## Computed maximum gap near the Fermi level, change in volume per atom and distance to the site's neighbours of point defects in crystals that contain sulfur

Listed below are the maximum gap near the Fermi level, change in volume per atom and distance to the site's neighbours of 10 point defects in crystals that contain sulfur. The values were calculated with VASP at the r2SCAN level.

```
crystal,crystal structure,defect,max. gap near the Fermi level (eV),change in volume (%),mean distance to neighbours (Å)
CdHgTeS,Pmm2,"Sb-doped, cell of 32 atoms",0.56,0.79,2.82
CdS,rock salt,6.25% Sb,0.24,1.12,2.73
MgS,rock salt,6.25% As,2.77,1.43,2.65
Cd3SeS2,P3m1,16.7% As,0.83,-0.13,2.59
Cd3TeSeS,P3m1,"As-doped, cell of 36 atoms",0.58,0.12,2.59
Cu2HgGeS4,I-42m,10% Cd,0.21,2.77,2.54
MgZn2CdS4,P3m1,"Hg-doped, cell of 32 atoms",1.95,0.12,2.53
AgHgAsS3,Cc,25% Li,1.47,-2.99,2.51
MgCd3Se2S2,Cmm2,"Cu-doped, cell of 32 atoms",1.36,-1.48,2.37
ZnHgS2,Cm,16.7% Al,1.16,-1.08,2.28
```

Crystals with a larger change in volume per atom tend to show a larger distance to the site's neighbours as well. This tendency is not followed by Cu2HgGeS4 with 10% Cd and Sb-doped CdHgTeS. Although the change in volume per atom of Cu2HgGeS4 with 10% Cd is larger (2.77 % against 0.79 %), its distance to the site's neighbours of 2.54 Å is smaller than the 2.82 Å of Sb-doped CdHgTeS. Among the crystals listed, Sb-doped CdHgTeS exhibits the largest distance to the site's neighbours, at 2.82 Å, while ZnHgS2 with 16.7% Al exhibits the smallest, at 2.28 Å.